The table below lists the density, Debye temperature, Poisson's ratio and bulk modulus of 17 crystals that contain selenium, all calculated with Stillinger-Weber in LAMMPS 22 Jul 2025.

| crystal | structure | density (g/cm³) | elastic Debye temperature (K) | Poisson's ratio | bulk modulus (GPa) |
|---|---|---|---|---|---|
| HgSe | wurtzite | 8.25 | 166 | 0.3373 | 52 |
| Hg4TeSe3 | P-43m | 8.22 | 158 | 0.3413 | 49 |
| Hg2SeS | P3m1 | 8.00 | 183 | 0.3402 | 59 |
| Hg2SeS | Cm | 8.00 | 183 | 0.3398 | 59 |
| Hg5Se2S3 | R3m | 7.95 | 186 | 0.3406 | 61 |
| Hg5Se2S3 | I-4m2 | 7.94 | 186 | 0.3406 | 61 |
| ZnHg3Se4 | P-43m | 7.63 | 186 | 0.3314 | 56 |
| Zn3HgSe4 | P-43m | 6.17 | 242 | 0.3238 | 68 |
| Zn3HgTe2SeS | Cm | 6.08 | 232 | 0.3302 | 68 |
| Cd4TeSe3 | Pmm2 | 5.80 | 234 | 0.2688 | 50 |
| Zn3CdTe3Se | R3m | 5.67 | 231 | 0.3136 | 59 |
| Cd4Te2SeS | Amm2 | 5.66 | 226 | 0.2764 | 48 |
| Cd6TeSe4S | Cm | 5.65 | 250 | 0.2604 | 52 |
| Zn6CdTe5Se2 | R3m | 5.63 | 230 | 0.3200 | 60 |
| Zn3Cd2TeSe4 | Imm2 | 5.57 | 253 | 0.3003 | 61 |
| Zn2CdSe3 | P3m1 | 5.47 | 268 | 0.2934 | 62 |
| Cd3SeS2 | I-4m2 | 5.16 | 302 | 0.2346 | 58 |

Of all the crystals listed, Hg4TeSe3 has the highest Poisson's ratio (0.3413) and Cd3SeS2 the lowest (0.2346). Crystals with a higher density tend, on the whole, to have a higher Poisson's ratio as well.

Compare Cd4TeSe3 with Zn6CdTe5Se2. The density of Cd4TeSe3 is higher (5.80 g/cm³ against 5.63 g/cm³), while its Poisson's ratio is lower (0.2688 against 0.3200). The density hardly distinguishes Cd6TeSe4S (5.65 g/cm³) from Zn6CdTe5Se2 (5.63 g/cm³), yet their Poisson's ratios differ markedly, at 0.2604 and 0.3200.